# Computed refractive index and volume per atom for crystals that contain fluorine

Using PBEsol in VASP, we calculated the refractive index and volume per atom of 12 crystals that contain fluorine, and the results are listed below. Whether every one of these crystals can be synthesised is not something these calculations answer, and a few are purely hypothetical.

```
crystal	long-wavelength refractive index	volume per atom (Å³)
NaO3F (P2_13)	1.63	11.96
Mg4H7F (Amm2)	1.91	10.17
RbKAlAgF6 (F-43m)	1.52	14.90
SrBrF (P4/nmm)	1.82	21.27
Cs3KF4 (Pm-3m)	1.52	24.96
ZnF2 (P6_222)	1.34	22.54
Cd3Br4F2 (I4/mmm)	1.84	29.75
NaLiMg2F6 (Amm2)	1.42	10.47
CsRb3F4 (Pm-3m)	1.49	23.32
K2PtF6 (P-3m1)	1.56	14.80
AgHF2 (R-3m)	1.57	13.82
Ba2BrClF2 (P2_1/m)	1.80	23.46
```

The largest volume per atom in the table belongs to Cd3Br4F2 (29.75 Å³). The smallest volume per atom belongs to Mg4H7F (10.17 Å³). For these crystals, volume per atom and refractive index do not follow each other in any clear way.

Splitting the table, the 3 entries that contain bromine come out at a mean volume per atom of 24.83 Å³, compared with 16.33 Å³ for the remainder. CsRb3F4 and Ba2BrClF2 have nearly the same volume per atom (23.32 Å³ and 23.46 Å³), but their refractive index differs clearly: 1.49 against 1.80.